Below are 6 crystals that contain zinc. For each, mean nearest-neighbour distance, density, maximum zone-centre phonon frequency without LO shift and effective electron mass were computed with PBE in GPAW 26.7.0.

| crystal | structure | mean nearest-neighbour distance (Å) | density (g/cm³) | max. phonon at Γ, no LO shift (cm⁻¹) | electron mass (mₑ) |
|---|---|---|---|---|---|
| Zn2CdTeSe2 | P3m1 | 2.56 | 5.330 | 213.8 | 0.068 |
| MgZnSe2 | R-3m | 2.70 | 5.113 | 260.0 | 0.215 |
| CdZnS2 | P3m1 | 2.41 | 4.377 | 310.1 | 0.144 |
| MgZn2Se2S | I-4m2 | 2.45 | 4.079 | 329.0 | 0.150 |
| MgZnF4 | P-42_1m | 2.03 | 3.896 | 490.4 | 0.512 |
| MgZnO2 | P3m1 | 2.00 | 4.116 | 515.0 | 0.252 |

At the top for density stands Zn2CdTeSe2, with 5.330 g/cm³. At the bottom stands MgZnF4, with 3.896 g/cm³. Where the density is higher, the maximum zone-centre phonon frequency without LO shift is mostly lower. MgZnO2 breaks the tendency. With 4.116 g/cm³, its density is higher than the 4.079 g/cm³ of MgZn2Se2S. Its maximum zone-centre phonon frequency without LO shift of 515.0 cm⁻¹ is higher than the 329.0 cm⁻¹ of MgZn2Se2S. In density, MgZn2Se2S and MgZnO2 are close, at 4.079 g/cm³ and 4.116 g/cm³. In maximum zone-centre phonon frequency without LO shift they are far apart, at 329.0 cm⁻¹ and 515.0 cm⁻¹. Of the crystals, 3 contain selenium. Their mean density is 4.841 g/cm³, against 4.130 g/cm³ for the others. PBE usually gives volumes slightly larger than measured. Densities are therefore slightly too low.